# Table of densities of states near the Fermi level for crystals that contain gallium

This entry covers 12 crystals that contain gallium. Their densities of states near the Fermi level come from WC calculations run in Elk. The crystal structures were relaxed with PBE before these calculations. Keep in mind that the mean atomic mass comes straight from the formula, not from the calculations.

```
crystal,structure,mean atomic mass (u),DOS within 0.2 eV of the Fermi level (states/eV per atom)
Ga2Au,antifluorite,112,0.327
LuGaGe,P-6m2,106,0.296
GaCuAg5Sn,Pmm2,99,0.272
GaSb,Immm,96,0.411
GaSb,I-4m2,96,0.407
GaMo3,Pm-3n,89,0.472
GaIn2As2N,Imm2,77,0.111
GaBiN2,R-3m,77,0.073
Ga2SbP,R-3m,73,0.444
GaAs,NiAs type,72,0.460
GaCo,CsCl type,64,0.635
LiMg2Ga,Heusler,31,0.276
```

Of all the crystals listed, GaCo comes out with the highest density of states near the Fermi level (0.635 states/eV per atom), while GaBiN2 has the lowest (0.073 states/eV per atom). The mean atomic mass does not follow the density of states near the Fermi level in any clear way here. With a density of states near the Fermi level of 0.272 states/eV per atom, GaCuAg5Sn is very close to LiMg2Ga at 0.276 states/eV per atom. In mean atomic mass, however, the two are well apart, at 99 u and 31 u.